**Table of band gaps for crystals that contain oxygen**

For 10 crystals that contain oxygen, we calculated the band gaps with mBJ in VASP, and the results are gathered in the table below. Before these calculations, the structures were relaxed with a different method, HSE06. We should keep in mind that the mean atomic mass comes from the formula alone, not from the calculations.

| crystal | structure | band gap (eV) | mean atomic mass (u) |
|---|---|---|---|
| ZnO | wurtzite | 2.62 | 40.7 |
| LaAuO2 | Pnnm | 3.17 | 92.0 |
| K2MoO4 | spinel | 5.40 | 34.0 |
| LuScV2O8 | I-4m2 | 3.83 | 37.5 |
| BiFeO3 | R3c | 2.41 | 62.6 |
| ScVO4 | I4_1/amd | 3.63 | 26.6 |
| BaZnO2 | Cmcm | 3.87 | 58.7 |
| Ba2SnO4 | I4/mmm | 4.10 | 65.3 |
| BaCaSn2O6 | P4/mmm | 2.80 | 51.1 |
| NbInO4 | P2/c | 4.33 | 45.3 |

For the band gap, the two extremes are K2MoO4, at 5.40 eV, and BiFeO3, at 2.41 eV. The mean atomic mass does not follow the band gap in any clear way across this table.